Scope: 13 point defects in crystals that contain titanium. Quantities: density of states near the Fermi level and change in volume per atom. All were calculated with PBEsol in VASP 6.6.1.

| crystal | crystal structure | defect | DOS within 0.4 eV of the Fermi level (states/eV per atom) | change in volume (%) |
|---|---|---|---|---|
| Ti3Sb | Pm-3n | 25% Ga | 1.485 | -1.78 |
| TiTa2Co9 | P4/mmm | 11.1% Ni | 1.078 | 0.25 |
| Ti2Mo5 | Fmmm | 10% Ta | 0.898 | 1.24 |
| TiAu2 | I4/mmm | 11.1% Ta | 0.654 | 0.43 |
| Ti4Ni4Si3Ge | Pm | 25% Sc | 0.645 | 3.08 |
| Ti8CN3 | P-4m2 | S-doped, cell of 24 atoms | 0.540 | 4.44 |
| TiH2 | fluorite | W-doped, cell of 48 atoms | 0.443 | -0.11 |
| TiNbSi4 | Amm2 | 25% Ge | 0.424 | 3.08 |
| TiNbAlC | P-3m1 | 25% Zn | 0.411 | -0.22 |
| HfTi2N3 | I4/mmm | Mo-doped, cell of 30 atoms | 0.391 | -1.28 |
| ZrHf2TiN4 | P2/m | 25% O | 0.355 | 0.83 |
| Hf3Ti2N5 | R-3m | 25% Sn | 0.289 | 9.56 |
| ZrTiC2 | R-3m | 14.3% W | 0.213 | -0.18 |

The change in volume per atom ranges from -1.78 % for Ti3Sb with 25% Ga to 9.56 % for Hf3Ti2N5 with 25% Sn. No clear link between the change in volume per atom and the density of states near the Fermi level appears in these results. For crystals that contain nitrogen (4 of them), the average change in volume per atom is 3.39 %. For the others it is 0.64 %.